Crystals that contain arsenic: minimum direct gaps

None of the values below were measured. The minimum direct gaps of these 8 crystals that contain arsenic were calculated with r2SCAN+D3(BJ) in VASP 6.6.1. These values rest on structures that had already been relaxed with a different method, PBE. Of all the numbers in the table, only the mean atomic mass is fixed by the formula instead of calculated.

| crystal | structure | minimum direct gap (eV) | mean atomic mass (u) |
|---|---|---|---|
| In2AsP | Pmn2_1 | 0.333 | 84 |
| In2AsP | Pmm2 | 0.324 | 84 |
| In2AsP | R3m | 0.273 | 84 |
| GaInAsP | Pmm2 | 0.495 | 73 |
| Ga5As4P | R3m | 0.811 | 68 |
| Ga3As2P | P3m1 | 0.963 | 65 |
| Al4AsP3 | R3m | 2.622 | 34 |
| Li3As | P6/mmm | 1.557 | 24 |

As a rule, the minimum direct gap falls as the mean atomic mass rises in this table. Al4AsP3 and Li3As go against this tendency. Al4AsP3 has the higher mean atomic mass (34 u against 24 u), yet its minimum direct gap is larger than that of Li3As: 2.622 eV compared with 1.557 eV. The 4 crystals that contain indium have a mean minimum direct gap of 0.356 eV, the others one of 1.488 eV. Looking at minimum direct gap alone, Al4AsP3 leads with 2.622 eV, and In2AsP (R3m) trails with 0.273 eV.